Crystals with the zinc-blende structure that contain nitrogen: band gap, lattice parameter a and density

The values in the following table are the band gap, lattice parameter a and density of 6 crystals with the zinc-blende structure that contain nitrogen. I obtained them from PBE calculations carried out in ABINIT.

```
crystal  band gap (eV)  a (Å)  density (g/cm³)
InN              0.000  5.055              6.6
VN               0.000  4.455              4.9
AlN              3.310  4.407              3.2
BN               4.526  3.622              3.5
NbN              0.000  4.767              6.6
ScN              2.425  4.888              3.3
```

On the whole, the density is lower where the band gap is larger. The tendency does not hold for BN and AlN: with 4.526 eV the band gap of BN is larger than the 3.310 eV of AlN, while the density of BN, 3.5 g/cm³, is higher than that of AlN, 3.2 g/cm³.